## Mean nearest-neighbour distance and minimum optical phonon frequency of crystals that contain oxygen

r2SCAN calculations with the unnamed plane-wave code were performed for 10 crystals that contain oxygen, and the resulting mean nearest-neighbour distance and minimum optical phonon frequency are given in the table.

| crystal | mean nearest-neighbour distance (Å) | min. optical phonon at Γ (cm⁻¹) |
|---|---|---|
| CsKNb2O6 (R3m) | 2.063 | 142.79 |
| SnPbO3 (R3m) | 2.113 | 69.19 |
| MgCd2WO6 (I4/m) | 2.005 | -182.00 |
| NbGaPb2O6 (Amm2) | 2.030 | 46.45 |
| Pb4Bi2O (I4/mmm) | 2.776 | -131.93 |
| ZrTiO4 (C2/m) | 1.912 | 110.34 |
| CaSeO4 (Cmcm) | 1.759 | 47.51 |
| Bi4TeSO4 (Cmmm) | 2.526 | -54.88 |
| ZrSnO4 (P2_1/c) | 2.067 | 97.47 |
| ZrHfSn2O8 (Pmmm) | 2.075 | 68.37 |

The minimum optical phonon frequencies range from -182.00 cm⁻¹ for MgCd2WO6 to 142.79 cm⁻¹ for CsKNb2O6. No clear relation between minimum optical phonon frequency and mean nearest-neighbour distance is apparent in this set. When the crystals are divided according to whether they contain zirconium, mean minimum optical phonon frequencies of 92.06 cm⁻¹ (for the 3 that do) and -8.98 cm⁻¹ (for the others) are obtained. Negative entries in the table denote imaginary phonon frequencies, which indicate that the structure is not stable in this form.